**Calculated surface energy, ionisation energy and minimum direct gap of films that contain antimony**

The table below lists 16 films that contain antimony with their surface energy, ionisation energy and minimum direct gap, all calculated with PBEsol in the unnamed code.

| crystal | crystal structure | film | surface energy (J/m²) | ionisation energy (eV) | minimum direct gap (eV) |
|---|---|---|---|---|---|
| Al4SbAsP2(11-20) | R3m | 4.0 Å | 0.6 | 5.69 | 1.942 |
| GaInSbN(11-20) | R3m | 3.9 Å | 0.3 | 5.11 | 1.593 |
| BSbO4(110) | I4_1/amd | 4.4 Å | 1.2 | 8.03 | 1.525 |
| GaInSbAs(11-20) | R3m | 4.3 Å | 0.4 | 5.06 | 1.446 |
| GaIn4Sb3As2(010) | Cm | 4.4 Å | 0.4 | 4.91 | 1.397 |
| AlGaSbP(11-20) | R3m | 8.3 Å | 0.6 | 5.03 | 1.165 |
| CaMg2Sb2(10-11) | P-3m1 | 7.1 Å | 0.8 | 4.90 | 1.086 |
| Al2GaSb3(11-20) | P3m1 | 8.7 Å | 0.6 | 4.77 | 1.062 |
| PbSbS2Br(100) | C2/m | 20.5 Å | 0.3 | 4.97 | 0.718 |
| InSb(001) | Pa-3 | 7.9 Å | 0.3 | 4.46 | 0.706 |
| Ga3InSbAs3(010) | Cm | 10.4 Å | 0.6 | 4.84 | 0.687 |
| Li9Bi2Sb(001) | Immm | 21.0 Å | 0.6 | 3.95 | 0.647 |
| AlIn4Sb2P3(010) | Cm | 6.4 Å | 0.6 | 5.09 | 0.637 |
| Ga3In3Sb2As4(010) | Cm | 12.8 Å | 0.6 | 4.59 | 0.505 |
| SrCaCd4Sb4(010) | C2/m | 7.0 Å | 0.6 | 4.10 | 0.378 |
| HfTiCo2Sb2(11-20) | R3m | 8.4 Å | 2.0 | 4.25 | 0.212 |

Crystals with a larger minimum direct gap tend to have a higher ionisation energy as well, though not in every case. For CaMg2Sb2(10-11) against AlIn4Sb2P3(010) it works the other way: the larger minimum direct gap belongs to CaMg2Sb2(10-11) (1.086 eV against 0.637 eV), but the ionisation energy of CaMg2Sb2(10-11) is lower (4.90 eV against 5.09 eV). For the minimum direct gap, the range runs from 0.212 eV for HfTiCo2Sb2(11-20) up to 1.942 eV for Al4SbAsP2(11-20).